The table lists formation energy, lattice parameter c and volume per atom for 7 crystals of space group R32 that contain platinum, calculated with MACE-MPA-0 in MACE. Unlike the other columns, mean atomic mass needs no calculation beyond the formula.

```json
[
  {"crystal": "PtRh5B6", "formation energy (eV/atom)": -0.37, "mean atomic mass (u)": 64.5, "c (Å)": 12.28, "volume per atom (Å³)": 10.313},
  {"crystal": "PtMo2", "formation energy (eV/atom)": -0.15, "mean atomic mass (u)": 129.0, "c (Å)": 13.63, "volume per atom (Å³)": 15.259},
  {"crystal": "Cu2Pt", "formation energy (eV/atom)": -0.11, "mean atomic mass (u)": 107.4, "c (Å)": 12.91, "volume per atom (Å³)": 13.404},
  {"crystal": "Pt6TeSe5", "formation energy (eV/atom)": -0.11, "mean atomic mass (u)": 141.1, "c (Å)": 16.53, "volume per atom (Å³)": 20.065},
  {"crystal": "Fe2Pt", "formation energy (eV/atom)": -0.08, "mean atomic mass (u)": 102.3, "c (Å)": 12.96, "volume per atom (Å³)": 13.578},
  {"crystal": "PtRh2", "formation energy (eV/atom)": 0.05, "mean atomic mass (u)": 133.6, "c (Å)": 13.63, "volume per atom (Å³)": 14.637},
  {"crystal": "PtRu2", "formation energy (eV/atom)": 0.06, "mean atomic mass (u)": 132.4, "c (Å)": 13.17, "volume per atom (Å³)": 14.267}
]
```

Lattice parameter c ranges from 12.28 Å for PtRh5B6 to 16.53 Å for Pt6TeSe5. Crystals with a larger volume per atom mostly have a larger lattice parameter c as well.